**Crystals of space group P-3m1, calculated degree of spin polarisation near the Fermi level, volume per atom and formation energy**

VASP 6.6.1 calculations with PBEsol give the degree of spin polarisation near the Fermi level, volume per atom and formation energy listed here for 6 crystals of space group P-3m1.

```
crystal     degree of spin polarisation (%)  volume per atom (Å³)  formation energy (eV/atom)
EuMg2Bi2                              98.27                 30.07                     −0.5906
Rb2ZnCuCl6                            97.43                 24.47                     −1.3178
NiCu                                  61.80                 10.84                      0.0278
CdFe2SiO6                             60.29                 10.57                     −1.3133
VCrBi2                                57.18                 21.75                      0.4071
ZnCu2SnO4                             42.91                 13.06                     −0.8842
```

The formation energy does not follow the degree of spin polarisation near the Fermi level in any clear way here. The highest formation energy belongs to VCrBi2 (0.4071 eV/atom), the lowest to Rb2ZnCuCl6 (−1.3178 eV/atom).